### Calculated minimum optical phonon frequency and lattice parameter a of crystals of space group P-6m2 that contain sulfur

Below are minimum optical phonon frequency and lattice parameter a of 6 crystals of space group P-6m2 that contain sulfur, all computed with PET-OMAD-S+D3(BJ) using UPET.

<table>
<tr><th>crystal</th><th>min. optical phonon at Γ (cm⁻¹)</th><th>a (Å)</th></tr>
<tr><td>WMoS4</td><td>37.19</td><td>3.1134</td></tr>
<tr><td>NaTaSeS</td><td>42.74</td><td>3.3755</td></tr>
<tr><td>WMo3S8</td><td>25.46</td><td>3.1114</td></tr>
<tr><td>NaVSeS</td><td>57.30</td><td>3.2741</td></tr>
<tr><td>MoSeS</td><td>37.24</td><td>3.1687</td></tr>
<tr><td>WMoTe2S2</td><td>37.40</td><td>3.2664</td></tr>
</table>

Crystals whose minimum optical phonon frequency is higher tend to have a larger lattice parameter a as well. One case against the tendency is NaVSeS versus NaTaSeS: minimum optical phonon frequency 57.30 cm⁻¹ against 42.74 cm⁻¹, but lattice parameter a 3.2741 Å against 3.3755 Å, so the lattice parameter a of NaVSeS is smaller. The 3 crystals that contain selenium have a mean lattice parameter a of 3.2728 Å, the others one of 3.1637 Å.